Calculated mean nearest-neighbour distance and density of crystals of space group Pnma

We calculate the mean nearest-neighbour distance and density of 11 crystals of space group Pnma with PBEsol, using Quantum ESPRESSO 7.5, and collect the values in the table below. The mean atomic mass column derives from the formula of each crystal, not from the calculations.

```
crystal	mean nearest-neighbour distance (Å)	density (g/cm³)	mean atomic mass (u)
LiFeNO4	1.555	3.691	20.1
GaHO2	1.387	5.236	25.7
NaZnF3	2.082	4.113	29.1
TiFeO3	1.968	5.135	30.3
NaNbO3	2.064	4.637	32.8
YCrO3	2.023	5.834	37.8
BaH2	2.632	4.373	46.4
Co2Ge	2.340	9.537	63.5
Ru2Si	2.436	9.920	76.7
Pd3P	2.317	10.160	87.6
TlPbBr3	3.062	6.759	130.3
```

Crystals with a higher mean atomic mass mostly have a higher density as well. The tendency does not hold between BaH2 and GaHO2: the mean atomic mass is 46.4 u for BaH2 and 25.7 u for GaHO2, but the density is 4.373 g/cm³ for BaH2 and 5.236 g/cm³ for GaHO2, so BaH2 has the lower density. Density equals the mean atomic mass over the volume per atom. For BaH2 the volume per atom is 17.639 Å³, for GaHO2 it is 8.145 Å³, and this gap is large enough that BaH2 ends up less dense despite its heavier atoms. Among the 5 crystals that contain oxygen, the mean density is 4.907 g/cm³, against 7.477 g/cm³ for all other entries.